**Computed band gap and effective hole mass for crystals of four elements**

With rSCAN in GPAW 26.7.0, the band gap and effective hole mass were calculated for 6 crystals of four elements. The table collects the results. Before these calculations, the crystal structures had been relaxed with r2SCAN. The mean atomic mass is not a result of the calculations. It follows directly from the chemical formula.

```
crystal     structure  mean atomic mass (u)  band gap (eV)  hole mass (mₑ)
TiSiGeO6           P2                  27.2           4.71             2.5
Ba2ScTaO6        Pmm2                  59.7           1.74             1.6
Zn6TeSe3S2         Pm                  68.4           1.45             0.3
Al2CuPSe2       I-4m2                  51.1           1.32             0.5
NbCu3Te2S2       Cmm2                  75.4           1.17             0.5
TiMnAlPt        F-43m                  81.2           0.41             0.4
```

Of all entries, TiSiGeO6 has the largest band gap (4.71 eV) and TiMnAlPt the smallest (0.41 eV). Crystals with a larger band gap mostly have a lower mean atomic mass, though not every pair follows this. Not every pair follows this. Ba2ScTaO6 has a larger band gap than Al2CuPSe2, 1.74 eV against 1.32 eV, yet its mean atomic mass is higher: 59.7 u against 51.1 u.